## Films that contain yttrium: band gap and ionisation energy

The following table gives band gap and ionisation energy for 9 films that contain yttrium. The values were obtained from HSE06@PBE calculations performed with GPAW 26.7.0. All calculations start from geometries previously relaxed with r2SCAN.

```
crystal	crystal structure	film	band gap (eV)	ionisation energy (eV)
YNbO4(010)	C2/c	5.5 Å	5.9	8.33
YAsO4(110)	I4_1/amd	10.0 Å	5.5	8.91
YClO(100)	P4/nmm	5.8 Å	5.4	7.13
NaYS2(11-20)	R-3m	4.0 Å	4.1	6.29
YAuO2(10-10)	P6_3/mmc	6.1 Å	3.8	6.14
CsYHgSe3(110)	Cmcm	8.1 Å	3.1	5.77
YTeCl(11-20)	P6_3mc	4.2 Å	2.9	6.15
YTlS2(11-20)	R-3m	5.9 Å	1.9	4.72
YN(001)	rock salt	7.3 Å	1.5	3.89
```

Of all entries, the ionisation energy is highest for YAsO4(110), at 8.91 eV, and lowest for YN(001), at 3.89 eV. As a rule, though not without exception, the crystals with a higher ionisation energy also show a larger band gap. YAsO4(110) and YNbO4(010) run against this tendency. The ionisation energy of YAsO4(110) is higher (8.91 eV against 8.33 eV), yet its band gap is smaller (5.5 eV against 5.9 eV). The 4 crystals that contain oxygen have a mean ionisation energy of 7.63 eV, compared with 5.36 eV for the rest.